Calculations with SCAN in GPAW gave the band gap, density and volume per atom for 13 crystals that contain tellurium, which are tabulated below. Unlike the other columns, the mean atomic mass was derived from the formula rather than calculated.

| crystal | structure | band gap (eV) | density (g/cm³) | mean atomic mass (u) | volume per atom (Å³) |
|---|---|---|---|---|---|
| B2TeC | I-42d | 0.45 | 5.89 | 40 | 11.369 |
| LiAlTe2 | I-42d | 2.71 | 4.00 | 72 | 30.019 |
| LiGaTe2 | R-3m | 0.00 | 5.61 | 83 | 24.563 |
| B2Te5 | I4/m | 0.93 | 5.82 | 94 | 26.866 |
| ZnTe | rock salt | 0.00 | 6.99 | 96 | 22.912 |
| Cd2TeSe | R3m | 0.55 | 5.70 | 108 | 31.444 |
| ZnCdTe2 | P3m1 | 1.08 | 5.77 | 108 | 31.156 |
| GaInTe2 | R-3m | 0.00 | 6.73 | 110 | 27.127 |
| CdTe | zinc blende | 1.01 | 5.78 | 120 | 34.465 |
| GaAuTe2 | R-3m | 0.00 | 9.18 | 130 | 23.589 |
| HgCdTe2 | P3m1 | 0.00 | 6.87 | 142 | 34.328 |
| Hg2TeSe | P3m1 | 0.00 | 7.96 | 152 | 31.704 |
| HgTe | zinc blende | 0.00 | 8.01 | 164 | 34.037 |

Of the crystals listed, CdTe had the largest volume per atom (34.465 Å³) and B2TeC the smallest (11.369 Å³). A larger volume per atom was, as a rule, accompanied by a higher mean atomic mass. The comparison of LiAlTe2 with GaAuTe2 ran counter to this: a volume per atom of 30.019 Å³ against 23.589 Å³ came with a mean atomic mass of 72 u against 130 u, so the mean atomic mass of LiAlTe2 was lower.